The density and mean nearest-neighbour distance given here for 13 crystals of two elements come from LAK calculations in VASP. The mean atomic mass is taken from the formula, not from any calculation.

| crystal | density (g/cm³) | mean nearest-neighbour distance (Å) | mean atomic mass (u) |
|---|---|---|---|
| SiGe3 (P3m1) | 4.411 | 2.46 | 61 |
| V3Si (Pm-3n) | 5.658 | 2.44 | 45 |
| CdTe (rock salt) | 6.607 | 3.11 | 120 |
| NiGe2 (fluorite) | 7.057 | 2.50 | 68 |
| PbTe (rock salt) | 7.406 | 3.35 | 167 |
| CoSn (P6/mmm) | 8.497 | 2.63 | 89 |
| TiMo3 (Immm) | 8.522 | 2.73 | 84 |
| TaSi2 (I4/mmm) | 8.915 | 2.68 | 79 |
| AlPt (P2_13) | 12.507 | 2.62 | 111 |
| Pt2Sn (I4/mmm) | 13.949 | 2.74 | 170 |
| GaIr (CsCl type) | 15.260 | 2.65 | 131 |
| HfIr3 (Cu3Au type) | 19.987 | 2.81 | 189 |
| PtW (Pmma) | 20.266 | 2.75 | 189 |

The mean nearest-neighbour distance ranges from 2.44 Å for V3Si to 3.35 Å for PbTe. The mean atomic mass mostly follows the mean nearest-neighbour distance, being higher in crystals whose mean nearest-neighbour distance is larger. The tendency fails for CdTe compared with Pt2Sn: mean nearest-neighbour distance 3.11 Å against 2.74 Å, yet mean atomic mass 120 u against 170 u, so its mean atomic mass is lower despite its larger mean nearest-neighbour distance. For TiMo3 the mean nearest-neighbour distance is 2.73 Å and the mean atomic mass is 84 u. For Pt2Sn they are 2.74 Å and 170 u, so only the mean atomic mass differs clearly.